### Formation energy, density and density of states near the Fermi level of crystals that contain platinum from calculation

In the following table you will find 12 crystals that contain platinum together with their formation energy, density and density of states near the Fermi level. All of these numbers were calculated with PBEsol in VASP.

<table>
<tr><th>crystal</th><th>structure</th><th>formation energy (eV/atom)</th><th>density (g/cm³)</th><th>DOS within 0.2 eV of the Fermi level (states/eV per atom)</th></tr>
<tr><td>Ni7Pt</td><td>Fm-3m</td><td>-0.0239</td><td>11.3</td><td>1.60</td></tr>
<tr><td>Ni4PtGe</td><td>P-6m2</td><td>-0.1282</td><td>11.7</td><td>1.32</td></tr>
<tr><td>V3Pt2Re3</td><td>P-6m2</td><td>-0.2371</td><td>16.2</td><td>1.18</td></tr>
<tr><td>PtSe</td><td>zinc blende</td><td>0.0764</td><td>10.3</td><td>0.85</td></tr>
<tr><td>Fe2PtSn</td><td>F-43m</td><td>-0.0651</td><td>12.1</td><td>0.64</td></tr>
<tr><td>Al2CdPt</td><td>P-3m1</td><td>-0.4108</td><td>7.6</td><td>0.51</td></tr>
<tr><td>TaAlCuPt</td><td>F-43m</td><td>-0.4092</td><td>13.1</td><td>0.49</td></tr>
<tr><td>Al4Pt3Ir</td><td>R3</td><td>-0.9717</td><td>12.8</td><td>0.45</td></tr>
<tr><td>ZnPtP2</td><td>R3m</td><td>-0.1100</td><td>7.1</td><td>0.44</td></tr>
<tr><td>PtSi</td><td>zinc blende</td><td>-0.3603</td><td>9.6</td><td>0.40</td></tr>
<tr><td>Al3Pd3PtGe</td><td>R3</td><td>-0.8410</td><td>9.6</td><td>0.23</td></tr>
<tr><td>CoPt2Si6</td><td>P-3m1</td><td>-0.5407</td><td>7.7</td><td>0.18</td></tr>
</table>

- Crystals with a higher formation energy mostly have a higher density of states near the Fermi level as well.
- Compare ZnPtP2 with Al2CdPt. Although ZnPtP2 has the higher formation energy, -0.1100 eV/atom against -0.4108 eV/atom, its density of states near the Fermi level of 0.44 states/eV per atom is lower than that of Al2CdPt, 0.51 states/eV per atom.
- Comparing PtSe with Ni4PtGe gives another exception. With 0.0764 eV/atom against -0.1282 eV/atom, the formation energy of PtSe is higher, whereas its density of states near the Fermi level is lower: 0.85 states/eV per atom against 1.32 states/eV per atom.
- The mean formation energy is -0.6582 eV/atom for the 4 crystals that contain aluminium and -0.1736 eV/atom for all other crystals here.
- The formation energy ranges from -0.9717 eV/atom for Al4Pt3Ir to 0.0764 eV/atom for PtSe.